Below are 7 crystals that contain thallium with their density of states at the Fermi level, maximum zone-centre phonon frequency without LO shift and density, as calculated in the unnamed plane-wave code with PBEsol.

```
crystal           DOS at the Fermi level (states/eV per atom)  max. phonon at Γ, no LO shift (cm⁻¹)  density (g/cm³)
TlIr2Pb2 (P-3m1)                                        0.322                                 148.2            15.58
TlIr2Sn2 (P-3m1)                                        0.384                                 184.4            13.76
TlIr2Ge2 (P-3m1)                                        0.247                                 281.0            13.56
TlIr2Si2 (P-3m1)                                        0.275                                 400.9            12.73
InTlSbN (P3m1)                                          0.433                                 492.0             8.18
InTlPN (R3m)                                            0.194                                 431.0             7.24
TlBAsP (R3m)                                            0.162                                 706.1             6.76
```

On the whole, the maximum zone-centre phonon frequency without LO shift and the density move in opposite directions: a higher maximum zone-centre phonon frequency without LO shift tends to come with a lower density. InTlSbN and InTlPN do not follow this. The maximum zone-centre phonon frequency without LO shift of InTlSbN is higher (492.0 cm⁻¹ versus 431.0 cm⁻¹), but its density of 8.18 g/cm³ is higher than the 7.24 g/cm³ of InTlPN. Crystals that contain iridium (4 of them) have a mean maximum zone-centre phonon frequency without LO shift of 253.6 cm⁻¹, compared with 543.0 cm⁻¹ for the others.